The substitution energy, maximum atomic spin moment, distance to the site's neighbours and gap between filled and empty levels of vanadium-doped crystals

For this report I calculated the substitution energy, maximum atomic spin moment, distance to the site's neighbours and gap between filled and empty levels of 13 vanadium-doped crystals, using PBE in VASP 6.6.1, and the results are gathered in the table below.

```
crystal     crystal structure                            defect  substitution energy (eV)  max. spin moment of an atom (μB)  mean distance to neighbours (Å)  gap between filled and empty levels (eV)
ZrHf3O8                 P-4m2         V-doped, cell of 24 atoms                      4.37                               1.0                           1.9818                                      0.06
NaCrSe2                  R-3m         V-doped, cell of 28 atoms                     -0.08                               3.0                           2.5940                                      0.00
Zr3HfO8                  Immm         V-doped, cell of 24 atoms                      4.11                               1.0                           2.0078                                      0.00
ZrSi5N8                   I-4         V-doped, cell of 28 atoms                      0.97                               0.9                           1.9011                                      0.16
HgTe                   P3_121         V-doped, cell of 24 atoms                      0.43                               2.4                           2.7776                                      0.13
Li4TiO4                  Cmcm         V-doped, cell of 36 atoms                      2.32                               0.9                           1.8148                                      0.40
TiMnO3                    R-3         V-doped, cell of 40 atoms                      2.29                               4.3                           1.9834                                      0.22
Cu2ZnSnSe4              I-42m         V-doped, cell of 32 atoms                     -0.20                               1.2                           2.4043                                      0.00
TiO2                     Pnma         V-doped, cell of 24 atoms                      2.24                               0.9                           1.8744                                      0.55
Sn2Se3S                     –  V-doped, sheet, cell of 36 atoms                     -0.22                               1.0                           2.5561                                      0.00
Si3N4                   I-43d         V-doped, cell of 28 atoms                      1.64                               0.9                           1.8799                                      0.26
BaSnO3       cubic perovskite         V-doped, cell of 40 atoms                     -1.90                               0.9                           1.9959                                      0.00
SnO2                 P4_2/mnm         V-doped, cell of 24 atoms                     -1.69                               1.0                           1.9763                                      0.11
```

- On the whole, crystals with a larger distance to the site's neighbours have a smaller gap between filled and empty levels, although the pattern is not perfect.
- V-doped HgTe goes against this. Its distance to the site's neighbours is larger than that of V-doped BaSnO3 (2.7776 Å against 1.9959 Å), yet its gap between filled and empty levels is larger (0.13 eV against 0.00 eV).
- With nearly equal distance to the site's neighbours, 1.9011 Å for V-doped ZrSi5N8 and 1.8744 Å for V-doped TiO2, the two crystals still have a clearly different gap between filled and empty levels, 0.16 eV and 0.55 eV.